# Fermi velocity and density of states near the Fermi level computed for a set of crystals that contain copper

Calculations with WC in FLEUR MaX-R8.1 gave the Fermi velocity and density of states near the Fermi level of the 9 crystals that contain copper listed here. The crystal structures had been relaxed with PBEsol before these calculations. Unlike the other columns, the mean atomic mass was obtained from the formula alone.

| crystal | structure | mean Fermi velocity (×10⁵ m/s) | mean atomic mass (u) | DOS within 0.2 eV of the Fermi level (states/eV per atom) |
|---|---|---|---|---|
| YInCu2 | Heusler | 6.8 | 82.70 | 0.3 |
| AlNiCu2 | R-3m | 4.2 | 53.19 | 0.6 |
| InCu2Au | F-43m | 12.7 | 109.72 | 0.3 |
| Al2CuAg | Heusler | 9.0 | 56.34 | 0.4 |
| CuPt | Amm2 | 4.5 | 129.31 | 0.8 |
| TiCu2W | P4/mmm | 3.4 | 89.70 | 1.0 |
| Al3Cu | I4/mmm | 12.7 | 36.12 | 0.3 |
| Cu2Au | I4/mmm | 10.4 | 108.02 | 0.3 |
| LiCu2Si | Heusler | 10.7 | 40.53 | 0.2 |

As a tendency, the density of states near the Fermi level was lower for crystals with a higher Fermi velocity. InCu2Au and LiCu2Si did not follow this tendency. InCu2Au had the higher Fermi velocity of the two (12.7 ×10⁵ m/s against 10.7 ×10⁵ m/s), but its density of states near the Fermi level of 0.3 states/eV per atom was higher than the 0.2 states/eV per atom of LiCu2Si. TiCu2W had the highest density of states near the Fermi level in the table (1.0 states/eV per atom), and LiCu2Si had the lowest density of states near the Fermi level (0.2 states/eV per atom).